The maximum zone-centre phonon frequency without LO shift, minimum optical phonon frequency and volume per atom of crystals that contain cadmium from calculation

The calculations used Stillinger-Weber as implemented in LAMMPS. They were carried out for 8 crystals that contain cadmium. The table gives the resulting maximum zone-centre phonon frequency without LO shift, minimum optical phonon frequency and volume per atom. Mean atomic masses come from the formulas alone. No calculation was needed for them.

```
crystal              max. phonon at Γ, no LO shift (cm⁻¹)  min. optical phonon at Γ (cm⁻¹)  volume per atom (Å³)  mean atomic mass (u)
ZnCdSe2 (P-4m2)                                    314.70                            105.5                 25.11                 83.93
ZnCdSe2 (Pmc2_1)                                   317.80                             69.3                 25.12                 83.93
ZnCd4Se3S2 (Imm2)                                  415.29                             68.5                 25.47                 81.61
Zn4Cd2Te3S3 (Cm)                                   425.60                             61.2                 25.53                 80.44
Zn3CdTe2Se2 (P-4m2)                                318.17                             56.8                 26.70                 90.21
Cd8Te7Se (Pmm2)                                    229.83                             49.9                 33.15                116.97
ZnCdHg2Te4 (Pmm2)                                  257.00                             41.1                 32.34                136.17
Cd5HgS6 (P3m1)                                     381.06                             39.0                 24.88                 79.58
```

In most pairs of crystals, the one with the higher maximum zone-centre phonon frequency without LO shift has the lower mean atomic mass. Compare Zn3CdTe2Se2 with ZnCdSe2 (P-4m2). Zn3CdTe2Se2 has the higher maximum zone-centre phonon frequency without LO shift of the two, 318.17 cm⁻¹ against 314.70 cm⁻¹. Its mean atomic mass is still higher, 90.21 u against 83.93 u. This pair is an exception. Sorted by maximum zone-centre phonon frequency without LO shift, the table starts with Cd8Te7Se at 229.83 cm⁻¹. It ends with Zn4Cd2Te3S3 at 425.60 cm⁻¹. The 3 crystals that contain sulfur have a mean maximum zone-centre phonon frequency without LO shift of 407.32 cm⁻¹. The others have a mean of 287.50 cm⁻¹.